Computed formation energy, lattice parameter a and lattice parameter b in crystals of space group Pc

For 7 crystals of space group Pc, the formation energy, lattice parameter a and lattice parameter b were calculated with r2SCAN+rVV10, using the unnamed plane-wave code. The values are collected below.

| crystal | formation energy (eV/atom) | a (Å) | b (Å) |
|---|---|---|---|
| TaAlO4 | −3.23 | 4.753 | 4.7438 |
| SiPS3 | −0.26 | 6.339 | 7.3109 |
| GePS3 | −0.36 | 6.398 | 7.4421 |
| ScTaO4 | −3.52 | 5.001 | 5.0737 |
| LuTaO4 | −3.56 | 5.144 | 5.0854 |
| SnPS3 | −0.50 | 6.537 | 7.4594 |
| ZrVO4 | −3.21 | 4.872 | 4.9307 |

The largest lattice parameter b in the set belongs to SnPS3 at 7.4594 Å, the smallest to TaAlO4 at 4.7438 Å. Ranking the crystals by lattice parameter b reproduces their ranking by lattice parameter a exactly. Averaged over the 3 crystals that contain sulfur, the lattice parameter b is 7.4041 Å. Over the rest it is 4.9584 Å.